### Crystals that contain iodine and their calculated minimum direct gap and effective electron mass

The table lists the minimum direct gap and effective electron mass of 9 crystals that contain iodine, calculated with LDA in Quantum ESPRESSO 7.5. The crystal structures had been relaxed beforehand with PBE+D3(BJ). Unlike the other quantities, the mean atomic mass is obtained from the formula rather than from the calculations.

```
crystal          mean atomic mass (u)  minimum direct gap (eV)  electron mass (mₑ)
Mg2AsI (R3m)                     62.6                      0.6                0.14
ZnHgI4 (P-4m2)                  128.9                      1.3                0.20
Cu2ICl (P4mm)                    72.4                      0.8                0.22
SbI3 (R-3)                      125.6                      1.9                0.45
LiIO4 (I4_1/a)                   33.0                      1.6                0.45
AuI (P4_2/ncm)                  161.9                      1.5                0.48
LiAuI4 (P2_1/c)                 118.6                      0.5                0.61
ZnB2I8 (P-3m1)                  100.2                      0.4                0.63
HfIN (R-3m)                     106.5                      2.1                1.03
```

No clear relation between mean atomic mass and effective electron mass is apparent in this table. HfIN has the largest effective electron mass in the table (1.03 mₑ), and Mg2AsI the smallest effective electron mass (0.14 mₑ).